Band gap and mean nearest-neighbour distance across a set of sheets that contain zirconium

The table below lists the calculated band gap and mean nearest-neighbour distance of 7 sheets that contain zirconium, obtained with r2SCAN in VASP.

```
crystal         band gap (eV)  mean nearest-neighbour distance (Å)
ZrTiP2Cl2                 1.9                                2.488
ZrSn2SeS5                 1.2                                2.583
ZrCl2                     0.8                                2.624
ZrHf2SnTe3Se4S            0.0                                2.682
ZrI2                      0.5                                2.943
ZrBr2                     0.7                                2.763
ZrSn2Te4Se2               0.0                                2.815
```

On average, the band gap comes to 0.4 eV for the 3 crystals that contain selenium and to 1.0 eV for the others. The band gap and the mean nearest-neighbour distance tend to run counter to each other, with a larger band gap generally accompanied by a smaller mean nearest-neighbour distance. ZrI2 does not fit this tendency: its band gap is larger than that of ZrHf2SnTe3Se4S (0.5 eV against 0.0 eV), yet its mean nearest-neighbour distance is larger (2.943 Å against 2.682 Å).